**Table: volume per atom, formation energy and density for crystals of space group Cm that contain nitrogen**

Below are 8 crystals of space group Cm that contain nitrogen with their volume per atom, formation energy and density, as calculated in VASP with r2SCAN.

| crystal | volume per atom (Å³) | formation energy (eV/atom) | density (g/cm³) |
|---|---|---|---|
| In6Sb3PN2 | 26.487 | 0.10 | 5.8 |
| Ga4Sb3As2N3 | 20.410 | 0.07 | 5.7 |
| Ga4B2Sb3N3 | 16.905 | 0.06 | 5.8 |
| Ga3InN4 | 12.435 | −0.49 | 6.3 |
| Nb3W3C2N4 | 10.461 | −0.66 | 12.0 |
| Zr2VWN4 | 10.916 | −1.12 | 9.0 |
| Y3Sc2InN6 | 13.294 | −1.70 | 5.8 |
| Ta3NbN4O4 | 13.509 | −2.12 | 7.7 |

On the whole, the density and the volume per atom move in opposite directions: a higher density tends to come with a smaller volume per atom. In6Sb3PN2 and Ga4Sb3As2N3 go the other way. Although the density of In6Sb3PN2 (5.8 g/cm³) is higher than that of Ga4Sb3As2N3 (5.7 g/cm³), the volume per atom of In6Sb3PN2 (26.487 Å³) is larger than that of Ga4Sb3As2N3 (20.410 Å³). With a density of 5.7 g/cm³ for Ga4Sb3As2N3 and 5.8 g/cm³ for Y3Sc2InN6, the two are almost equal there, yet the volume per atom is 20.410 Å³ against 13.294 Å³. A word of caution: some of these crystals exist only on paper, and calculations of this kind can't tell us which ones can be made.